The following values of elastic constant C11, elastic constant C33 and formation energy were obtained from PBEsol calculations in VASP 6.6.1 for 13 crystals of space group P4/mmm.

| crystal | C11 (GPa) | C33 (GPa) | formation energy (eV/atom) |
|---|---|---|---|
| HfMoC2 | 538.7 | 679.1 | −0.4617 |
| Zr2CO | 405.7 | 544.1 | −1.8377 |
| NbIrRu2 | 464.2 | 447.5 | −0.3372 |
| NbAlC2 | 496.4 | 433.5 | −0.0809 |
| FePt2Mo | 524.0 | 405.2 | −0.2757 |
| KLaZr2O6 | 311.2 | 348.4 | −3.3013 |
| AgPt | 324.6 | 230.3 | 0.0580 |
| Ti2TaAl5 | 197.0 | 219.4 | −0.3615 |
| CdSnO2 | 164.0 | 196.1 | −0.9804 |
| In2AgN | 70.4 | 140.4 | 0.7086 |
| MgHgS2 | 128.8 | 121.5 | −0.7268 |
| LuIn2Ge | 110.3 | 99.7 | −0.4030 |
| K2PtI4 | 23.6 | 16.0 | −1.0489 |

As a general tendency, the elastic constant C11 is higher where the elastic constant C33 is higher. An exception is found in Zr2CO and FePt2Mo: although the elastic constant C33 of Zr2CO is higher (544.1 GPa against 405.2 GPa), its elastic constant C11 is lower than that of FePt2Mo (405.7 GPa against 524.0 GPa). The elastic constant C33 is highest for HfMoC2, at 679.1 GPa, and lowest for K2PtI4, at 16.0 GPa. Averaged over the 3 crystals that contain carbon, the elastic constant C33 is 552.2 GPa. For the remaining crystals the mean is 222.4 GPa.